## Maximum shift of a host atom and gap between filled and empty levels of point defects in crystals that contain oxygen

Each row of the table is one of 13 point defects in crystals that contain oxygen, and the columns give its maximum shift of a host atom and gap between filled and empty levels. The numbers were calculated in the unnamed code with PBE.

| crystal | crystal structure | defect | max. shift of a host atom (Å) | gap between filled and empty levels (eV) |
|---|---|---|---|---|
| Si2GeO6 | C2 | Cu interstitial, cell of 55 atoms | 0.12 | 0.00 |
| NaSr2LaTi4O12 | P-42m | Ti vacancy, cell of 39 atoms | 0.28 | 0.00 |
| Li2MgMn3O8 | R-3m | Li vacancy, cell of 27 atoms | 0.07 | 0.00 |
| Mg2TiO4 | spinel | Ti vacancy, cell of 27 atoms | 0.32 | 0.00 |
| Ba2TiPbO6 | P4mm | F interstitial, cell of 31 atoms | 1.96 | 0.00 |
| Sr2VGaO6 | Fm-3m | Ga-on-V antisite, cell of 40 atoms | 0.08 | 0.00 |
| Na2TaNbO6 | R3 | Nb vacancy, cell of 39 atoms | 0.30 | 0.06 |
| HfTiPb2O6 | I4mm | O vacancy (next to 1 Hf), cell of 29 atoms | 0.48 | 0.22 |
| Ba2Sr2RuMoO8 | Amm2 | O vacancy (site 2 of 5), cell of 27 atoms | 0.42 | 0.31 |
| MgCo2O4 | spinel | O vacancy, cell of 27 atoms | 0.13 | 0.72 |
| MgZn7O8 | Pm | O vacancy (site 4 of 8), cell of 31 atoms | 0.24 | 1.05 |
| ScInO3 | P6_3/mmc | Sc-on-In antisite, cell of 30 atoms | 0.05 | 2.40 |
| Y2Si2O7 | C2/m | O vacancy (site 2 of 3), cell of 32 atoms | 0.30 | 4.17 |

The F interstitial in Ba2TiPbO6 has the largest maximum shift of a host atom in the table, at 1.96 Å. The smallest maximum shift of a host atom belongs to the Sc-on-In antisite in ScInO3, at 0.05 Å. The maximum shift of a host atom and the gap between filled and empty levels do not follow each other in any clear way here.